Comparison of crystals of space group Pm by degree of spin polarisation near the Fermi level, net spin moment per atom and volume per atom

Listed are 14 crystals of space group Pm together with their degree of spin polarisation near the Fermi level, net spin moment per atom and volume per atom. The numbers come from calculations with PBEsol, run in VASP.

| crystal | degree of spin polarisation (%) | net moment per atom (μB) | volume per atom (Å³) |
|---|---|---|---|
| NiPt2RuSi4 | 0.02 | 0.0 | 13.810 |
| Al5CoNi2CuIr | 0.11 | 0.0 | 12.231 |
| ZrIrMo2Si4 | 2.79 | 0.1 | 14.660 |
| VPdPt2Si2Ge2 | 4.48 | 0.1 | 15.118 |
| FeNi3B4 | 7.34 | 0.1 | 7.781 |
| MnFe5Co2NiPt | 20.89 | 1.9 | 11.474 |
| Fe2NiPtB4 | 30.94 | 0.0 | 8.402 |
| MnFe2NiB4 | 45.94 | 0.4 | 7.808 |
| CoCu4Ag | 50.40 | 0.2 | 12.135 |
| Fe2Co2BC | 55.38 | 0.7 | 9.218 |
| Co3Ag3Sn2 | 57.09 | 0.4 | 15.175 |
| Co5Pd3 | 63.11 | 1.2 | 12.149 |
| V3AlO6 | 65.17 | 0.5 | 9.938 |
| Co6NiPd | 74.00 | 1.4 | 10.991 |

Among these crystals, 7 contain cobalt. Their mean net spin moment per atom is 0.8 μB, while the rest have a mean net spin moment per atom of 0.2 μB. There is a general tendency for a larger net spin moment per atom to go with a higher degree of spin polarisation near the Fermi level. Do not expect it to hold for every pair. Compare MnFe5Co2NiPt with Co3Ag3Sn2. The net spin moment per atom is 1.9 μB for MnFe5Co2NiPt and 0.4 μB for Co3Ag3Sn2, so MnFe5Co2NiPt has the larger net spin moment per atom. Even so, its degree of spin polarisation near the Fermi level is lower: 20.89 % against 57.09 %.